**Point defects in crystals that contain zinc compared by maximum shift of a host atom, outward shift of the neighbours, defect formation energy and gap between filled and empty levels**

The table lists the maximum shift of a host atom, outward shift of the neighbours, defect formation energy and gap between filled and empty levels of 6 point defects in crystals that contain zinc, calculated with PBE in VASP.

```
crystal,crystal structure,defect,max. shift of a host atom (Å),mean outward shift of neighbours (Å),defect formation energy (eV),gap between filled and empty levels (eV)
MgZnCdTe3,P3m1,"Zn-on-Mg antisite, cell of 24 atoms",0.123,-0.1,0.9,0.888
Mg2Zn2HgTe5,R3m,"Te vacancy (site 4 of 5), cell of 29 atoms",1.204,0.0,2.8,0.818
ZnGa2Te4,I-4,"Ga-on-Zn antisite, cell of 35 atoms",0.043,0.0,0.7,0.000
Zn3Te2Se,P3m1,"Te-on-Se antisite, cell of 24 atoms",0.162,0.1,0.4,0.734
MgZnO2,R3m,"Mg vacancy (site 2 of 2), cell of 31 atoms",0.245,0.2,7.9,0.000
MgZnGe2O6,R3,"Ge vacancy (site 1 of 2), cell of 39 atoms",0.383,0.3,9.9,0.000
```

The gap between filled and empty levels and the outward shift of the neighbours tend to move in opposite directions: a larger gap between filled and empty levels usually comes with a smaller outward shift of the neighbours. The Te-on-Se antisite in Zn3Te2Se runs against this tendency: its gap between filled and empty levels is larger than that of the Ga-on-Zn antisite in ZnGa2Te4 (0.734 eV against 0.000 eV), yet its outward shift of the neighbours is larger (0.1 Å against 0.0 Å). All defects here carry no charge, and their energies assume that atoms are exchanged with the pure elements.